Listed here are 6 films with (110) faces that contain cobalt together with their density of states near the Fermi level, surface energy and work function, as calculated in GPAW 26.7.0 with local orbitals at the PBE level.

```
crystal       crystal structure   film  DOS within 0.2 eV of the Fermi level (states/eV per atom)  surface energy (J/m²)  work function (eV)
AlCo(110)             CsCl type  4.0 Å                                                        1.4                   2.45                 4.5
MnGaCo2(110)            Heusler  4.0 Å                                                        1.3                   2.28                 4.3
CoCu3(110)                Fm-3m  6.1 Å                                                        1.0                   1.88                 4.2
FeCo(110)             CsCl type  6.0 Å                                                        0.8                   2.91                 3.9
CoRuSi2(110)             P4/mmm  4.1 Å                                                        0.8                   1.50                 5.0
CoSi2(110)             fluorite  7.6 Å                                                        0.7                   1.75                 4.8
```

The largest work function here belongs to CoRuSi2(110) (5.0 eV), and the smallest to FeCo(110) (3.9 eV). As a rule, though not always, a larger work function comes with a lower surface energy. Compare AlCo(110) and CoCu3(110): the work function is larger for AlCo(110) (4.5 eV as opposed to 4.2 eV), yet the surface energy of AlCo(110) is higher, at 2.45 J/m² against 1.88 J/m².